The table below gives the maximum atomic spin moments of 6 crystals of space group P-6m2, as calculated with PBE in PySCF. These calculations start from structures that had been relaxed with PBEsol. Unlike the other columns, the mean atomic mass requires no calculation, being fixed by the formula.

\begin{tabular}{lrr}
\hline
crystal & max. spin moment of an atom (μB) & mean atomic mass (u) \\
\hline
Eu2CuAgSb2 & 7.0 & 120 \\
Eu2CuAgAs2 & 7.0 & 104 \\
Eu2CuAgP2 & 7.0 & 90 \\
Ru4SiGe & 0.0 & 84 \\
Ni2Pd & 0.8 & 75 \\
Co3SiGe & 0.9 & 56 \\
\hline
\end{tabular}

- The 3 crystals that contain europium have a mean maximum atomic spin moment of 7.0 μB, while the remaining crystals have a mean of 0.6 μB.
- In general, a larger maximum atomic spin moment is accompanied by a higher mean atomic mass, though the relation is not strict.
- The tendency does not hold for Co3SiGe and Ru4SiGe. With a maximum atomic spin moment of 0.9 μB, Co3SiGe lies above Ru4SiGe at 0.0 μB, yet the mean atomic mass of Co3SiGe is lower, with 56 u against 84 u.

The present calculations say nothing about whether each of these crystals can be made, and a number of them remain hypothetical.